Using GPAW 26.7.0 with HSE06@PBE, maximum atomic spin moment and maximum gap near the Fermi level were calculated for 6 point defects in crystals that contain oxygen. The table gives the results. Relaxation of the structures was done separately, with r2SCAN, before the runs listed here.

```
crystal  crystal structure                      defect  max. spin moment of an atom (μB)  max. gap near the Fermi level (eV)
Sr3P2O8               R-3m                     3.12% F                             0.277                               3.053
CO2               P4_12_12                    12.5% Sb                             0.218                               3.181
ZrHfO4                  Pc                     6.25% N                             0.234                               3.259
ZnI2O6                P2_1                    12.5% Si                             0.142                               3.440
BPO4                   I-4  Hg-doped, cell of 48 atoms                             0.189                               5.107
SiO2                 I-42d   F-doped, cell of 24 atoms                             0.160                               5.695
```

At 5.695 eV, the maximum gap near the Fermi level of F-doped SiO2 is the largest in the set, while Sr3P2O8 with 3.12% F sits at the bottom with 3.053 eV. The maximum atomic spin moment mostly runs against the maximum gap near the Fermi level here, with some exceptions. ZrHfO4 with 6.25% N and CO2 with 12.5% Sb go against this: ZrHfO4 with 6.25% N has the larger maximum gap near the Fermi level (3.259 eV against 3.181 eV), yet its maximum atomic spin moment is larger, 0.234 μB against 0.218 μB.